**Formation energy and Young's modulus of crystals that contain oxygen**

For 7 crystals that contain oxygen, the formation energy and Young's modulus were calculated with PBEsol in Quantum ESPRESSO and are given in the table.

```
crystal            formation energy (eV/atom)  Young's modulus (GPa)
CsRbCu2O4 (Amm2)                        -1.06                     36
KY2AgO4 (C2/m)                          -2.50                     81
In2Si2O7 (C2/m)                         -2.35                    167
KLaTi2O6 (P4/mmm)                       -3.17                    269
WO3 (P4/nmm)                            -2.18                    252
RbClO4 (P4_2/nmc)                       -0.77                     13
BaTaNO2 (P4mm)                          -2.46                    237
```

In general, the formation energy is lower where the Young's modulus is higher. WO3 has a higher Young's modulus than KY2AgO4, 252 GPa against 81 GPa. Its formation energy is nevertheless higher, -2.18 eV/atom against -2.50 eV/atom. Among these crystals, the Young's modulus is highest for KLaTi2O6 (269 GPa) and lowest for RbClO4 (13 GPa).